Consider the following 10 point defects in crystals that contain calcium. Their maximum atomic spin moment, substitution energy and gap between filled and empty levels were calculated using the unnamed plane-wave code at the r2SCAN level, and the results are given in the table.

| crystal | crystal structure | defect | max. spin moment of an atom (μB) | substitution energy (eV) | gap between filled and empty levels (eV) |
|---|---|---|---|---|---|
| CsCaH3 | R-3m | Na-doped, −1% biaxial strain in the (111) plane, cell of 35 atoms | 0.1 | 3.899 | 0.0 |
| CaAl2O4 | P2_1/m | Pb-doped, cell of 28 atoms | 0.2 | 8.299 | 0.4 |
| Ca2Nb2O7 | Fd-3m | Sn-doped, cell of 44 atoms | 0.2 | 5.164 | 0.0 |
| CaTiGeO5 | C2/c | In-doped, cell of 32 atoms | 0.3 | 7.135 | 0.0 |
| CaTa4O11 | P6_322 | Hf-doped, cell of 32 atoms | 0.4 | 1.111 | 0.5 |
| CaSO4 | Cmcm | Ag-doped, cell of 48 atoms | 0.5 | 8.798 | 0.5 |
| Ca2SnO4 | Pbam | P-doped, cell of 28 atoms | 0.5 | 6.268 | 0.7 |
| Ca2PtO4 | Pbam | N-doped, cell of 28 atoms | 0.5 | 3.355 | 0.9 |
| CaF2 | fluorite | Te-doped, cell of 24 atoms | 0.6 | 10.325 | 1.8 |
| CaTiO3 | Pnma | V-doped, cell of 40 atoms | 0.8 | 2.253 | 0.5 |

In this table there is no clear relation between the gap between filled and empty levels and the substitution energy. No crystal in the table exceeds the substitution energy of Te-doped CaF2, which is 10.325 eV, and none falls below that of Hf-doped CaTa4O11, which is 1.111 eV.